# A table of minimum optical phonon frequency, formation energy, maximum zone-centre phonon frequency without LO shift and mean nearest-neighbour distance for crystals of space group C222

Each row of the table below is one of 18 crystals of space group C222. The columns give the minimum optical phonon frequency, formation energy, maximum zone-centre phonon frequency without LO shift and mean nearest-neighbour distance, which we calculated with MACE-MPA-0 in MACE.

```
crystal      min. optical phonon at Γ (cm⁻¹)  formation energy (eV/atom)  max. phonon at Γ, no LO shift (cm⁻¹)  mean nearest-neighbour distance (Å)
ZrC2O6                                 36.80                      −1.706                                  1166                                1.450
HfNb2O6                                51.14                      −2.691                                   659                                1.916
NiSn8Sb                                29.52                      −0.012                                   158                                2.774
ScGe2Sb3Se8                          −101.54                      −0.395                                   181                                2.776
NbCr2Si6                              180.77                      −0.373                                   419                                2.476
Hf2CoNi3Si4                            75.15                      −0.766                                   479                                2.379
Ti2Al4W3                              −61.66                      −0.021                                   317                                2.633
Hf2CoPd3Si4                            63.20                      −0.724                                   492                                2.443
NiAuSn8                                34.15                      −0.091                                   159                                2.752
Ge2BiSb3Se8                          −108.10                      −0.179                                   167                                2.824
In8AgAu                                29.22                      −0.062                                   132                                2.886
CuSn8Sb                                15.07                       0.058                                   135                                2.835
TiAl8Au3                              −47.87                      −0.153                                   315                                2.715
Hf2CO6                                −74.25                      −2.585                                   995                                1.630
NbAl6W2                               −66.62                      −0.135                                   326                                2.671
Nb2MoSi6                              166.94                      −0.535                                   396                                2.571
Al8Cu2PtIr                             65.97                      −0.473                                   332                                2.574
TiSi2O6                               −53.32                      −3.027                                  1098                                1.647
```

The mean nearest-neighbour distance was largest for In8AgAu at 2.886 Å and smallest for ZrC2O6 at 1.450 Å. When we sorted the crystals by maximum zone-centre phonon frequency without LO shift, the mean nearest-neighbour distance mostly went the other way: where the maximum zone-centre phonon frequency without LO shift was higher, the mean nearest-neighbour distance was usually smaller. The trend breaks for ScGe2Sb3Se8 and NiAuSn8. Although the maximum zone-centre phonon frequency without LO shift of ScGe2Sb3Se8 is higher (181 cm⁻¹, compared with 159 cm⁻¹ for NiAuSn8), the mean nearest-neighbour distance of ScGe2Sb3Se8 is larger (2.776 Å, compared with 2.752 Å). In the table above, a negative phonon frequency stood for an imaginary frequency. Such a value showed that the structure was not stable in this form.